Below are the density, Debye temperature, elastic constant C11 and elastic constant C44 of 10 crystals of space group P3m1 that contain sulfur. None of these numbers are measured. They come from PET-MAD-S 1.6 calculations done in UPET.

```
crystal,density (g/cm³),elastic Debye temperature (K),C11 (GPa),C44 (GPa)
Cu6TeSeS4,5.28,233.65,105.78,16
MgCu5Se3S3,4.79,242.90,102.43,14
Mg3Zn3Se2S4,3.46,313.17,96.20,20
MgZnCd2S4,3.96,261.10,86.69,17
ZnHgS2,6.05,216.03,85.69,17
CdHgS2,6.08,170.77,77.88,11
Mg4TeSeS2,2.93,280.04,74.34,16
Cd6TeSe3S2,5.34,186.65,71.55,13
LiInS2,3.38,251.81,70.93,11
BeCd3SeS3,4.64,195.72,67.62,16
```

If you compare densities and Debye temperatures, the crystals with the higher densities mostly have the lower Debye temperatures. Cu6TeSeS4 and BeCd3SeS3 are a case where the trend breaks. Although Cu6TeSeS4 has the higher density, at 5.28 g/cm³ versus 4.64 g/cm³, its Debye temperature is higher, at 233.65 K versus 195.72 K. Of all the entries, CdHgS2 comes out with the highest density (6.08 g/cm³) and Mg4TeSeS2 with the lowest (2.93 g/cm³).